Elastic constant C11 and elastic constant C33 of crystals of space group P6_3mc that contain sulfur

The table lists elastic constant C11 and elastic constant C33 for 9 crystals of space group P6_3mc that contain sulfur. All values were calculated with Stillinger-Weber in LAMMPS.

| crystal | C11 (GPa) | C33 (GPa) |
|---|---|---|
| Hg2SeS | 90 | 94 |
| ZnHg3S4 | 102 | 99 |
| HgS | 103 | 108 |
| ZnS | 111 | 111 |
| CdHgS2 | 110 | 115 |
| CdS | 119 | 123 |
| Zn2HgS3 | 128 | 127 |
| ZnHgS2 | 130 | 130 |
| Zn2CdS3 | 136 | 132 |

Crystals with a higher elastic constant C11 mostly have a higher elastic constant C33 as well. Compare ZnS with CdHgS2. ZnS has the higher elastic constant C11, 111 GPa against 110 GPa, and still its elastic constant C33 of 111 GPa is lower than the 115 GPa of CdHgS2.